The density of states near the Fermi level and Fermi velocity in this table belong to 16 crystals that contain hafnium and result from calculations with TPSS in VASP. All calculations use geometries relaxed beforehand with PBEsol. The formula alone fixes the mean atomic mass, so this column does not come from the calculations.

\begin{tabular}{lrrrr}
\hline
crystal & structure & DOS within 0.2 eV of the Fermi level (states/eV per atom) & mean atomic mass (u) & mean Fermi velocity (×10⁵ m/s) \\
\hline
HfTi & CsCl type & 2.148 & 113.18 & 3.04 \\
HfTiCN & P3m1 & 0.574 & 63.09 & 3.16 \\
HfTi & R-3m & 1.590 & 113.18 & 3.79 \\
HfAlNi2 & Heusler & 0.710 & 80.71 & 3.89 \\
HfMoCN & P3m1 & 0.355 & 75.11 & 3.93 \\
HfVCN & R3m & 0.435 & 63.86 & 4.13 \\
ZrHfSiGe & Pmmm & 0.422 & 92.61 & 4.25 \\
HfAlPd2 & Heusler & 0.586 & 104.58 & 4.67 \\
HfTiSiC & R3m & 0.384 & 66.61 & 4.92 \\
HfTiCO & R3m & 0.344 & 63.59 & 5.48 \\
Hf2BO & R-3m & 0.303 & 95.95 & 6.57 \\
HfTiCN & R3m & 0.289 & 63.09 & 6.75 \\
Hf2CO & R-3m & 0.258 & 96.25 & 7.32 \\
HfAlCu2 & Heusler & 0.298 & 83.14 & 7.69 \\
HfTaCN & R3m & 0.286 & 96.36 & 7.89 \\
HfNbN2 & P4/mmm & 0.424 & 74.85 & 8.56 \\
\hline
\end{tabular}

The Fermi velocity ranges from 3.04 ×10⁵ m/s for HfTi (CsCl type) up to 8.56 ×10⁵ m/s for HfNbN2. As the Fermi velocity rises, the density of states near the Fermi level tends to fall. HfNbN2 does not fit this tendency: its Fermi velocity is higher than that of Hf2BO (8.56 ×10⁵ m/s against 6.57 ×10⁵ m/s), yet its density of states near the Fermi level is higher, 0.424 states/eV per atom against 0.303 states/eV per atom.